Let's look at 8 films with (100) faces that contain arsenic. We use the unnamed code with r2SCAN to calculate their work function, surface energy, mean nearest-neighbour distance and band gap, and the table sums them up.

| crystal | crystal structure | film | work function (eV) | surface energy (J/m²) | mean nearest-neighbour distance (Å) | band gap (eV) |
|---|---|---|---|---|---|---|
| NiAsO4(100) | I4_1md | 9.3 Å | 7.5 | 0.7 | 1.81 | 0.00 |
| AuSnAs(100) | C2 | 10.0 Å | 5.0 | 0.5 | 2.55 | 0.00 |
| FeAs2(100) | Pnnm | 7.9 Å | 4.9 | 2.3 | 2.29 | 0.00 |
| AlInBAs3(100) | Imm2 | 9.6 Å | 4.6 | 0.6 | 2.31 | 0.00 |
| In2CuAsSe2(100) | I-4m2 | 6.3 Å | 4.6 | 0.6 | 2.50 | 0.00 |
| ScPd7As2(100) | I4/mmm | 8.0 Å | 4.5 | 1.3 | 2.53 | 0.00 |
| ZrPd7As2(100) | I4/mmm | 6.1 Å | 4.5 | 1.4 | 2.55 | 0.00 |
| SrRu2As2(100) | I4/mmm | 8.3 Å | 4.1 | 1.5 | 2.57 | 0.00 |

If we compare any two crystals, the one with the larger mean nearest-neighbour distance most often has the smaller work function. AuSnAs(100) breaks this: its mean nearest-neighbour distance is 2.55 Å against 2.31 Å for AlInBAs3(100), so it has the larger mean nearest-neighbour distance, yet its work function of 5.0 eV is larger than the 4.6 eV of AlInBAs3(100). If we scan the mean nearest-neighbour distance column, SrRu2As2(100) comes out on top and NiAsO4(100) ends up at the bottom.